## Exercise: maximum shift of a host atom and gap between filled and empty levels across point defects in crystals that contain oxygen

Consider 10 point defects in crystals that contain oxygen. For each of them, maximum shift of a host atom and gap between filled and empty levels were calculated with PBE, using the unnamed plane-wave code, and the results are collected in the table.

```
crystal,crystal structure,defect,max. shift of a host atom (Å),gap between filled and empty levels (eV)
SiO2,Pna2_1,"O vacancy (site 2 of 2), cell of 23 atoms",0.57,5.52
Mg2GeSnO6,R3,"Ge interstitial, cell of 41 atoms",0.69,1.79
HfO2,P2_1/c,"O vacancy (4-fold site), cell of 23 atoms",0.06,1.40
YAlO3,R32,"Y interstitial, cell of 41 atoms",1.16,0.26
Ba2TaBiO6,Pmm2,"Ba vacancy, cell of 29 atoms",0.63,0.21
Mg2SiGeO6,R3,"Ge vacancy, cell of 39 atoms",0.36,0.00
InBO3,R-3c,"In vacancy, cell of 39 atoms",0.16,0.00
ZrHfTi2O8,Pmm2,"Zr interstitial, cell of 25 atoms",0.89,0.00
SrWO4,I4_1/a,"Sr vacancy, cell of 23 atoms",0.26,0.00
SrFe2P4O14,P-1,"Fe vacancy (site 2 of 2), cell of 41 atoms",0.48,0.00
```

Plotted against each other, maximum shift of a host atom and gap between filled and empty levels would show no clear trend in this table.